What follows is a table of reflectance at 589 nm, band gap and refractive index at 193 nm for 8 crystals that contain oxygen, computed with HSE06 in VASP.

```
crystal,structure,reflectance at 589 nm (%),band gap (eV),refractive index at 193 nm
VAuO3,R-3,24.8,1.58,1.89
SiSn6O8,F-43m,15.0,2.25,1.53
Ba3SnO4,Amm2,13.3,2.48,2.00
Li3BiO4,I-43m,11.3,2.87,1.70
BaO,NiAs type,10.8,3.83,2.33
Zn2GeO4,I-42d,7.5,3.86,1.89
NaO,P4_2/mnm,3.2,4.01,1.49
Sr2ZrSnO6,P4/mmm,9.8,4.36,2.47
```

Of all entries, Sr2ZrSnO6 shows the largest band gap, 4.36 eV, and VAuO3 the smallest, 1.58 eV. There is a tendency for reflectance at 589 nm and band gap to move in opposite directions: where the reflectance at 589 nm is higher, the band gap is usually smaller. Compare Sr2ZrSnO6 with Zn2GeO4: Sr2ZrSnO6 has the higher reflectance at 589 nm, 9.8 % against 7.5 %, while its band gap of 4.36 eV is larger than the 3.86 eV of Zn2GeO4.